So what we're looking at is lattice parameter a, density and density of states near the Fermi level for 11 crystals of the WC type, all calculated with PBE in ABINIT.

```
crystal  a (Å)  density (g/cm³)  DOS within 0.2 eV of the Fermi level (states/eV per atom)
WSi       3.14             11.7                                                       0.32
AlAg      2.96              6.6                                                       0.26
TiAl      2.88              3.7                                                       1.25
FeCo      2.46              9.3                                                       1.83
InSb      3.40              7.1                                                       0.53
TaCu      2.80             13.0                                                       0.62
GaSb      3.33              6.6                                                       0.49
MgPt      3.00             11.1                                                       0.46
HfS       3.40             10.1                                                       0.07
RuMo      2.77             11.1                                                       0.92
AlSb      3.26              5.4                                                       0.53
```

Now follow one series down a group of the periodic table: AlSb 3.26 Å, GaSb 3.33 Å, InSb 3.40 Å. The lattice parameter a goes up at each step. There's a tendency here in the other direction. Where the lattice parameter a is larger, the density of states near the Fermi level is usually lower. Not every crystal fits, though. InSb has a lattice parameter a of 3.40 Å against 2.96 Å for AlAg, but its density of states near the Fermi level, at 0.53 states/eV per atom, is higher than the 0.26 states/eV per atom of AlAg. For the lattice parameter a, the 3 crystals that contain antimony give a mean of 3.33 Å, and all the others a mean of 2.93 Å.